### Comparing point defects in crystals that contain magnesium by maximum atomic spin moment and density of states near the Fermi level

This step of the workflow collects the maximum atomic spin moment and density of states near the Fermi level of 7 point defects in crystals that contain magnesium, each calculated with PBEsol using VASP 6.6.1.

```
crystal    crystal structure                        defect  max. spin moment of an atom (μB)  DOS within 0.4 eV of the Fermi level (states/eV per atom)
Mg2ZnCuO4              P-6m2  Zn vacancy, cell of 31 atoms                              0.50                                                       0.25
Mg4VN4                 P-43m                       12.5% C                              0.88                                                       0.26
Mg2VO4                spinel    Ag-doped, cell of 28 atoms                              0.89                                                       0.34
MgNi2O4               I4_1/a                        25% Mn                              2.71                                                       0.35
La2MgCoO6                R-3    Ir-doped, cell of 40 atoms                              1.05                                                       0.43
MgFe4GeO8              F-43m  Fe vacancy, cell of 27 atoms                              3.87                                                       0.51
MgCo3O4                 P2/m    Fe-doped, cell of 32 atoms                              3.44                                                       0.69
```

The largest maximum atomic spin moment in the table belongs to the Fe vacancy in MgFe4GeO8 (3.87 μB), and the smallest to the Zn vacancy in Mg2ZnCuO4 (0.50 μB). In this table, a higher density of states near the Fermi level mostly goes along with a larger maximum atomic spin moment. This does not hold for Ir-doped La2MgCoO6 and MgNi2O4 with 25% Mn. Although Ir-doped La2MgCoO6 has the higher density of states near the Fermi level of the two (0.43 states/eV per atom against 0.35 states/eV per atom), its maximum atomic spin moment is smaller, at 1.05 μB against 2.71 μB.